Using LDA as implemented in CP2K 2026.2, we computed the band gap and density of 10 crystals that contain zinc. The table below summarizes these values.

| crystal | band gap (eV) | density (g/cm³) |
|---|---|---|
| ZrZnCu2 (Heusler) | 0.0 | 8.4 |
| Zn4Se3S (Pm-3m) | 0.0 | 6.4 |
| Zn2CdSnO4 (P3m1) | 0.0 | 6.4 |
| Mg6ZnCdSe8 (C2/m) | 0.4 | 4.9 |
| ZnSn3O4 (Amm2) | 0.7 | 6.0 |
| Zn5TeSeS3 (Imm2) | 1.1 | 5.0 |
| MgZn3O4 (Cm) | 1.2 | 5.1 |
| Mg2Zn2Te3Se (Fmm2) | 1.4 | 4.7 |
| Mg3ZnS4 (P-43m) | 2.7 | 2.6 |
| ZnCO3 (R-3c) | 3.7 | 4.6 |

Crystals with a higher density tend to have a smaller band gap. An exception is MgZn3O4: its density is higher than that of Mg6ZnCdSe8 (5.1 g/cm³ against 4.9 g/cm³), yet its band gap is larger (1.2 eV against 0.4 eV).